In this example we computed the volume per atom and band gap of 9 crystals that contain strontium. Every calculation used PBE+D3 and was run in VASP 6.6.1. With PBE+D3, calculated band gaps usually come out smaller than measured ones.

```
crystal,volume per atom (Å³),band gap (eV)
SrF2 (fluorite),16.54,6.82
SrCl2 (fluorite),28.48,5.31
SrSnO3 (Pnma),13.58,1.85
Sr2CdP2 (Ibam),26.85,1.01
Sr2HgP2 (Ibam),27.12,0.45
Sr3In (Fm-3m),39.61,0.00
Sr3Hg (Fm-3m),38.98,0.00
SrLi (CsCl type),37.92,0.00
Sr6SnPbO2 (P4/mmm),27.19,0.00
```

Next we compared the band gap with the volume per atom. Crystals with a larger band gap mostly had a smaller volume per atom, though not in every case. Not all crystals followed this. Compared with Sr2CdP2, SrCl2 had a larger band gap, 5.31 eV against 1.01 eV, and still a larger volume per atom, 28.48 Å³ against 26.85 Å³.